The table gives calculated values for 13 point defects in crystals that contain aluminium. It shows the density of states near the Fermi level and maximum atomic spin moment. We used PBEsol in the unnamed plane-wave code for all of them.

| crystal | crystal structure | defect | DOS within 0.4 eV of the Fermi level (states/eV per atom) | max. spin moment of an atom (μB) |
|---|---|---|---|---|
| Mn3AlNi4 | Im-3m | Ni vacancy, cell of 31 atoms | 0.731 | 3.4 |
| AlFeCo2 | Heusler | Cd-doped, cell of 32 atoms | 0.454 | 2.8 |
| AlGaFe3 | R-3m | 16.7% Cd | 0.794 | 1.9 |
| AlCo2 | P-3m1 | Al vacancy, cell of 35 atoms | 1.052 | 1.8 |
| Al2NiO4 | spinel | Zn-doped, cell of 56 atoms | 0.396 | 1.6 |
| NbAlCo2 | Heusler | Ga-doped, cell of 32 atoms | 0.511 | 1.0 |
| VAlCo2 | Heusler | V vacancy, cell of 31 atoms | 0.753 | 0.8 |
| Mn2AlB2 | Cmmm | Co-doped, cell of 25 atoms | 0.572 | 0.7 |
| V3Al2WC2 | P3m1 | Mn-doped, cell of 32 atoms | 0.599 | 0.6 |
| Al4CoNi3 | Im-3m | Al vacancy, cell of 31 atoms | 0.525 | 0.6 |
| Al2CoAg | P4/mmm | Sn-doped, cell of 32 atoms | 0.377 | 0.6 |
| Al3CoNi2 | P-3m1 | Ni-on-Al antisite (next to 2 Co and 6 Ni), cell of 36 atoms | 0.632 | 0.3 |
| Al2Ni3 | P4/mmm | Cu-doped, cell of 40 atoms | 0.628 | 0.1 |

For these crystals, the maximum atomic spin moment does not follow the density of states near the Fermi level in any clear way.